For 16 crystals of four elements, we worked out the density and volume per atom. The method was CHGNet 0.3.0, and the program was the chgnet package. The table shows the values. The mean atomic mass is fixed by the formula. The calculations do not change it.

| crystal | structure | density (g/cm³) | volume per atom (Å³) | mean atomic mass (u) |
|---|---|---|---|---|
| Ba2BiSbO6 | P4/mmm | 7.0 | 16.654 | 70.14 |
| K4ZrCO6 | Imm2 | 2.7 | 18.564 | 29.64 |
| Al2GaInO6 | P-3m1 | 5.3 | 10.571 | 33.45 |
| LuAl2GaO6 | R3 | 6.5 | 10.160 | 39.47 |
| ScTaPb2O6 | Pmm2 | 8.6 | 14.166 | 73.63 |
| MgCu2SnS4 | I-4 | 3.9 | 20.964 | 49.79 |
| YScGa2O6 | P-3m1 | 5.1 | 12.079 | 36.93 |
| ZnFeSeS | Cm | 4.5 | 21.622 | 58.06 |
| Ga3InCu4O8 | P-3m1 | 6.1 | 12.082 | 44.14 |
| Ba2NbFeO6 | Amm2 | 6.1 | 14.059 | 51.94 |
| MnFeCoPt | P4mm | 11.6 | 13.067 | 91.20 |
| La3Al2FeO9 | P4/mmm | 6.5 | 11.476 | 44.70 |
| Hf2Ti3CN4 | I4mm | 8.9 | 10.662 | 56.86 |
| Ba2TaRuO6 | Fm-3m | 7.8 | 13.860 | 65.27 |
| Ba2TaBiO6 | C2/m | 7.8 | 16.285 | 76.06 |
| Ca2Zn2SeS3 | P3m1 | 3.1 | 26.267 | 48.26 |

Of all the crystals, MnFeCoPt has the highest density (11.6 g/cm³). K4ZrCO6 has the lowest density (2.7 g/cm³). There is a trend in the table. Crystals with a higher mean atomic mass tend to have a higher density.

ZnFeSeS and LuAl2GaO6 go against this trend. The mean atomic mass of ZnFeSeS is higher (58.06 u against 39.47 u). But its density is lower (4.5 g/cm³ against 6.5 g/cm³). The volume per atom is 21.622 Å³ for ZnFeSeS. For LuAl2GaO6 it is 10.160 Å³. This larger volume makes ZnFeSeS less dense, although its atoms are heavier.